In the table, 6 crystals of space group C2/m that contain nitrogen are listed together with their band gap and lattice parameter c, obtained from LAK calculations performed in VASP 6.6.1.

\begin{tabular}{lrr}
\hline
crystal & band gap (eV) & c (Å) \\
\hline
Zr5CN4 & 0.00 & 8.0644 \\
WMo2N3 & 0.00 & 7.6268 \\
Hf2TiN3 & 0.00 & 6.3076 \\
Sc2InN3 & 1.75 & 5.6125 \\
Sc2GaN3 & 1.46 & 5.4600 \\
Sc2AlN3 & 1.07 & 5.3875 \\
\hline
\end{tabular}

A steady increase of the band gap is observed on going down the group in Sc2AlN3 1.07 eV, Sc2GaN3 1.46 eV, Sc2InN3 1.75 eV. When the crystals are compared in pairs, the one with the larger band gap usually has the smaller lattice parameter c. This does not hold for Sc2InN3 compared with Sc2AlN3. With a larger band gap, 1.75 eV versus 1.07 eV, Sc2InN3 nonetheless has a larger lattice parameter c, 5.6125 Å versus 5.3875 Å.